**Computed band gaps of selected crystals with the rutile structure**

The table below lists the band gaps of 7 crystals with the rutile structure, calculated with GLLB-SC in GPAW. The geometries come from an earlier relaxation with PBE. Note the mean atomic mass column: it comes straight from the formula rather than from the calculations.

| crystal | band gap (eV) | mean atomic mass (u) |
|---|---|---|
| SrCl2 | 9.704 | 52.8 |
| SiO2 | 8.234 | 20.0 |
| MgCl2 | 8.324 | 31.7 |
| MgH2 | 7.220 | 8.8 |
| SnF2 | 4.606 | 52.2 |
| ZnCl2 | 5.091 | 45.4 |
| CaCl2 | 9.607 | 37.0 |

At the top of the range for band gap is SrCl2, with 9.704 eV. At the bottom is SnF2, with 4.606 eV. Knowing the mean atomic mass of a crystal in this table tells us little about its band gap. The band gap increases steadily along the series MgCl2 8.324 eV, CaCl2 9.607 eV, SrCl2 9.704 eV, in which a single element is replaced by the next one down its group. Compare SrCl2 and SnF2. Their mean atomic masses are close, 52.8 u and 52.2 u, yet their band gaps are not: 9.704 eV for SrCl2 against 4.606 eV for SnF2.